Crystals that contain scandium, with calculated net spin moment per atom and volume per atom

The table below lists the net spin moment per atom and volume per atom of 10 crystals that contain scandium, all calculated with PBE in VASP.

```
crystal       structure  net moment per atom (μB)  volume per atom (Å³)
Sc2VCrC4           Pmmn                      0.00                  10.5
Sc5Ni4Si2P4        Immm                      0.04                  14.8
Sc8Zr3Fe4         Fm-3m                      0.06                  19.1
Sc6Cr8Ga8Rh7      Fm-3m                      0.21                  15.9
Sc11Mn3Os         Fm-3m                      0.34                  20.5
ScTa2FeO8          Imm2                      0.42                  11.8
ScFeBiO          P4/nmm                      0.68                  17.8
ScAl6Fe6           Immm                      0.76                  13.7
ScMn4Ni5Sn5         R3m                      0.85                  17.5
ScNbFe4           P-6m2                      0.97                  13.6
```

The net spin moments per atom and volumes per atom listed here do not follow each other in any evident way. The largest net spin moment per atom in the table belongs to ScNbFe4 (0.97 μB), and the smallest to Sc2VCrC4 (0.00 μB).